Calculated values of the gap between filled and empty levels and maximum atomic spin moment are reported for 17 point defects in crystals that contain oxygen. GPAW was used throughout, with HSE06@PBE as the method. The crystal structures had been relaxed beforehand with PBE.

```json
[
  {"crystal": "Y2O3", "crystal structure": "P-3m1", "defect": "N-doped, +1% biaxial strain in the (0001) plane, cell of 30 atoms", "gap between filled and empty levels (eV)": 1.615, "max. spin moment of an atom (μB)": 0.261},
  {"crystal": "Hf2GeO6", "crystal structure": "C222", "defect": "4.17% N", "gap between filled and empty levels (eV)": 2.275, "max. spin moment of an atom (μB)": 0.272},
  {"crystal": "HfO2", "crystal structure": "Pca2_1", "defect": "N-doped, cell of 24 atoms", "gap between filled and empty levels (eV)": 2.651, "max. spin moment of an atom (μB)": 0.264},
  {"crystal": "AlInO3", "crystal structure": "R32", "defect": "F interstitial, cell of 41 atoms", "gap between filled and empty levels (eV)": 3.102, "max. spin moment of an atom (μB)": 0.424},
  {"crystal": "Al2Ga2GeO8", "crystal structure": "C2/m", "defect": "N-doped, cell of 26 atoms", "gap between filled and empty levels (eV)": 3.236, "max. spin moment of an atom (μB)": 0.290},
  {"crystal": "SiGeO4", "crystal structure": "Cmmm", "defect": "N-doped, cell of 24 atoms", "gap between filled and empty levels (eV)": 2.545, "max. spin moment of an atom (μB)": 0.286},
  {"crystal": "KIO4", "crystal structure": "I4_1/a", "defect": "S-doped, cell of 24 atoms", "gap between filled and empty levels (eV)": 1.301, "max. spin moment of an atom (μB)": 0.154},
  {"crystal": "Ta2O5", "crystal structure": "Cmmm", "defect": "Mo-doped, cell of 28 atoms", "gap between filled and empty levels (eV)": 1.808, "max. spin moment of an atom (μB)": 0.773},
  {"crystal": "LuYSi2O7", "crystal structure": "C2", "defect": "14.3% N", "gap between filled and empty levels (eV)": 2.260, "max. spin moment of an atom (μB)": 0.265},
  {"crystal": "YTaO4", "crystal structure": "P2/c", "defect": "Ta interstitial, cell of 25 atoms", "gap between filled and empty levels (eV)": 0.937, "max. spin moment of an atom (μB)": 0.350},
  {"crystal": "ZrHfO4", "crystal structure": "P-4m2", "defect": "N-doped, cell of 24 atoms", "gap between filled and empty levels (eV)": 1.659, "max. spin moment of an atom (μB)": 0.226},
  {"crystal": "SiO2", "crystal structure": "C2", "defect": "N-doped, cell of 24 atoms", "gap between filled and empty levels (eV)": 3.116, "max. spin moment of an atom (μB)": 0.285},
  {"crystal": "LaYTa2O8", "crystal structure": "P2", "defect": "6.25% Cl", "gap between filled and empty levels (eV)": 1.716, "max. spin moment of an atom (μB)": 0.553},
  {"crystal": "GaInO3", "crystal structure": "P6_3/mmc", "defect": "N-doped, cell of 30 atoms", "gap between filled and empty levels (eV)": 2.617, "max. spin moment of an atom (μB)": 0.301},
  {"crystal": "LuYAl2O6", "crystal structure": "Imm2", "defect": "Zr-doped, cell of 40 atoms", "gap between filled and empty levels (eV)": 1.441, "max. spin moment of an atom (μB)": 0.556},
  {"crystal": "Si3SnO8", "crystal structure": "P2/m", "defect": "6.25% N", "gap between filled and empty levels (eV)": 2.056, "max. spin moment of an atom (μB)": 0.278},
  {"crystal": "Al2GaInO6", "crystal structure": "R3", "defect": "8.33% N", "gap between filled and empty levels (eV)": 2.275, "max. spin moment of an atom (μB)": 0.267}
]
```

The largest maximum atomic spin moment in the table is found for Mo-doped Ta2O5 (0.773 μB), and the smallest for S-doped KIO4 (0.154 μB). The gap between filled and empty levels does not vary in any systematic way with the maximum atomic spin moment for these crystals.